The following table gives the maximum atomic spin moment and density for 7 crystals that contain tellurium. Every entry is the result of a PBE+D3(BJ) calculation performed with VASP.

```
crystal,structure,max. spin moment of an atom (μB),density (g/cm³)
Fe3Te2Se,P4mm,2.1,7.20
Hf3V2Te10,P-3m1,1.4,8.00
VMoTe3S,P3m1,0.7,7.04
TiPt2Te5Se,P3m1,0.4,8.78
TaRe3Te2S6,P-6m2,0.4,8.65
Re2W2Te3SeS4,Pm,0.3,9.19
TaMoTeSe3,P3m1,0.3,8.21
```

There is a tendency, though not a strict one, for the density to decrease as the maximum atomic spin moment increases. I note an exception in TiPt2Te5Se and TaMoTeSe3. Although TiPt2Te5Se has a larger maximum atomic spin moment (0.4 μB) than TaMoTeSe3 (0.3 μB), its density of 8.78 g/cm³ is higher than the 8.21 g/cm³ found for TaMoTeSe3. Of the crystals in the table, Re2W2Te3SeS4 has the highest density, 9.19 g/cm³, and VMoTe3S the lowest, 7.04 g/cm³.